Computed ionisation energy, electron affinity and band gap of films with (100) faces that contain oxygen

The table lists the ionisation energy, electron affinity and band gap of 12 films with (100) faces that contain oxygen, which we calculate with HSE06 in the unnamed plane-wave code. A relaxation with PBE precedes these calculations and fixes the structures.

```
crystal,crystal structure,film,ionisation energy (eV),electron affinity (eV),band gap (eV)
Al2O3(100),Pbcn,7.1 Å,7.213,1.621,5.59
SrTiO3(100),I4/mcm,5.6 Å,6.436,1.775,4.66
GdScO3(100),Pnma,11.5 Å,6.729,2.115,4.61
Sr2ZrTiO6(100),I4/m,11.4 Å,7.016,2.522,4.49
SrZrTiPbO6(100),I-4,11.4 Å,6.610,2.741,3.87
Sr2HfSnO6(100),I4/m,11.5 Å,7.034,2.858,4.18
ZrO2(100),Pca2_1,13.3 Å,8.261,3.131,5.13
Sr2NiWO6(100),I4/m,11.2 Å,6.284,3.406,2.88
NbAlO4(100),C2/m,11.7 Å,8.755,3.888,4.87
PbSbClO2(100),Cmcm,8.5 Å,6.362,4.235,2.13
Mg2SnO4(100),Pbam,10.4 Å,7.671,4.382,3.29
SnO2(100),P4_2/nmc,14.4 Å,7.636,5.981,1.65
```

SnO2(100) shows the largest electron affinity in the table (5.981 eV), while Al2O3(100) shows the smallest (1.621 eV). Where the band gap is larger, the electron affinity is usually smaller. NbAlO4(100) and SrZrTiPbO6(100) run against this tendency: NbAlO4(100) has the larger band gap of the two (4.87 eV against 3.87 eV), yet its electron affinity, 3.888 eV, is larger than that of SrZrTiPbO6(100), 2.741 eV. Splitting the table, we find a mean electron affinity of 4.407 eV for the 3 crystals that contain tin and of 2.826 eV for all others.